**Density of states near the Fermi level and distance to the site's neighbours of point defects in crystals that contain tellurium**

For 8 point defects in crystals that contain tellurium, the density of states near the Fermi level and distance to the site's neighbours were calculated with PBEsol. The calculations were done in VASP 6.6.1. The table shows the results.

| crystal | crystal structure | defect | DOS within 0.4 eV of the Fermi level (states/eV per atom) | mean distance to neighbours (Å) |
|---|---|---|---|---|
| Ti3Te2Se2 | Pm | 25% Br | 0.6 | 2.67 |
| WTe2 | – | 6.25% Br, sheet | 0.2 | 2.74 |
| In2TeC | R3m | 25% Zn | 0.3 | 2.20 |
| Hf3Te2Se2S2 | – | P-doped, sheet, cell of 27 atoms | 0.1 | 2.50 |
| HfTeS2 | – | 25% Cl, sheet | 0.2 | 2.60 |
| PdTe | NiAs type | Se-doped, cell of 32 atoms | 0.5 | 2.73 |
| ZrTiTe4 | – | 25% Nb, sheet | 0.5 | 2.79 |
| InAuTe2 | P3m1 | Cd-doped, cell of 36 atoms | 0.2 | 2.86 |

Of all crystals in the table, Cd-doped InAuTe2 has the largest distance to the site's neighbours, at 2.86 Å. In2TeC with 25% Zn has the smallest distance to the site's neighbours, at 2.20 Å. There is no obvious pattern linking the density of states near the Fermi level to the distance to the site's neighbours in these data.